# Summary of maximum atomic spin moments for crystals that contain scandium

The maximum atomic spin moments of 14 crystals that contain scandium were calculated with FLEUR at the LDA level and are collected in the table. All structures were relaxed with PBEsol before these calculations. The mean atomic mass follows from the formula alone and needs no calculation.

| crystal | max. spin moment of an atom (μB) | mean atomic mass (u) |
|---|---|---|
| GdScIn (P6_3/mmc) | 7.0 | 105.7 |
| ScCo5 (P6/mmm) | 1.3 | 56.6 |
| ScNi5 (P6/mmm) | 0.0 | 56.4 |
| ScNi3 (Cu3Au type) | 0.0 | 55.3 |
| ScMnCo (Imma) | 0.6 | 52.9 |
| GdScSi4 (I-4m2) | 6.8 | 52.4 |
| GdScO3 (P3m1) | 6.9 | 50.0 |
| LuScMn2O6 (P-3m1) | 3.1 | 42.6 |
| Sc2MnS3 (Immm) | 3.8 | 40.2 |
| ScFeS3 (cubic perovskite) | 1.9 | 39.4 |
| YScMn2O6 (P-3m1) | 3.2 | 34.0 |
| Sc5NiN6 (P-3m1) | 0.5 | 30.6 |
| Sc5FeN6 (P-3m1) | 0.9 | 30.4 |
| ScCoH2 (Pmmm) | 0.0 | 26.5 |

The maximum atomic spin moment hardly separates GdScIn (7.0 μB) from GdScO3 (6.9 μB), yet their mean atomic masses are 105.7 u and 50.0 u. In this table there is no clear relation between maximum atomic spin moment and mean atomic mass. Splitting the table, the 3 crystals that contain gadolinium give a mean maximum atomic spin moment of 6.9 μB, the remainder 1.4 μB.